UPET 0.3.1 calculations at the PET-OMat-S level were carried out for 14 crystals that contain nickel, and the resulting volume per atom, transverse speed of sound, Poisson's ratio and Young's modulus are tabulated below.

| crystal | structure | volume per atom (Å³) | transverse speed of sound (km/s) | Poisson's ratio | Young's modulus (GPa) |
|---|---|---|---|---|---|
| NaNiO2 | C2/m | 10.2 | 3.860 | 0.2163 | 167.2 |
| NiRuSi2 | P2_1 | 12.3 | 3.559 | 0.3087 | 242.5 |
| Mn3Co2NiGe6 | Cmmm | 14.5 | 3.328 | 0.2630 | 207.2 |
| CoNi2 | CdI2 type | 10.8 | 3.291 | 0.2841 | 251.8 |
| NiMo | P4/mmm | 13.1 | 3.022 | 0.3273 | 237.3 |
| MnFeCo2Ni2 | P4mm | 11.1 | 2.843 | 0.1846 | 165.8 |
| Fe6CoNi2Pd2Pt | Cm | 12.6 | 2.690 | 0.2955 | 189.4 |
| Ni5Pd2 | C2/m | 12.2 | 2.675 | 0.3340 | 188.3 |
| Ni2BC | Cc | 8.3 | 2.551 | 0.3451 | 122.1 |
| La2Zn2CoNi7 | P-6m2 | 14.8 | 2.546 | 0.3095 | 139.0 |
| NiPt3Si4 | Cm | 14.5 | 2.456 | 0.3305 | 173.3 |
| TiZnNi2 | Pmmm | 12.8 | 2.368 | 0.3719 | 115.0 |
| NiAuPd2 | P3m1 | 15.0 | 1.804 | 0.3793 | 116.4 |
| Ti2Ni | antifluorite | 16.6 | 1.429 | 0.4560 | 30.6 |

Of all entries, the Poisson's ratio is highest for Ti2Ni (0.4560) and lowest for MnFeCo2Ni2 (0.1846). Crystals with a higher transverse speed of sound tend to have a lower Poisson's ratio.

This tendency is not followed by NiRuSi2 and MnFeCo2Ni2. Although NiRuSi2 has the higher transverse speed of sound (3.559 km/s against 2.843 km/s), its Poisson's ratio is higher (0.3087 against 0.1846). For NiMo relative to Fe6CoNi2Pd2Pt, too, the tendency is not observed. With 3.022 km/s against 2.690 km/s, the transverse speed of sound of NiMo is higher, whereas its Poisson's ratio of 0.3273 is higher than the value of 0.2955 found for Fe6CoNi2Pd2Pt. The mean Poisson's ratio amounts to 0.2673 among the 5 crystals that contain cobalt and to 0.3410 among the rest.